**Results for crystals of space group R-3m that contain iodine: elastic constant C13 and lattice parameter a**

Below are the elastic constant C13 and lattice parameter a of 11 crystals of space group R-3m that contain iodine. They were calculated, not measured. The method was PET-MAD-S 1.6, and the program was UPET 0.3.1.

| crystal | C13 (GPa) | a (Å) |
|---|---|---|
| Li4AgI5 | 13.49 | 4.2651 |
| Cs2Rb2PI | 5.72 | 6.0783 |
| Hg2AsI | 33.37 | 4.2347 |
| Li4IN | 16.91 | 3.8671 |
| Pb2IN | 35.09 | 3.9158 |
| KNaI2 | 10.94 | 4.7444 |
| Cd2AsI | 26.91 | 4.1929 |
| BaSrI2F2 | 5.90 | 4.3045 |
| Na3LiI4 | 12.39 | 4.4611 |
| Zn2AsI | 22.45 | 3.9377 |
| Cs3RbI2Br2 | 8.41 | 5.2728 |

The table shows a tendency. A higher elastic constant C13 usually comes with a smaller lattice parameter a. An exception appears with Hg2AsI and Li4IN. With 33.37 GPa, Hg2AsI has the higher elastic constant C13, while Li4IN has 16.91 GPa. The lattice parameter a of Hg2AsI, 4.2347 Å, is larger than the 3.8671 Å of Li4IN. No crystal in the table exceeds the lattice parameter a of Cs2Rb2PI, which is 6.0783 Å. None falls below that of Li4IN, which is 3.8671 Å.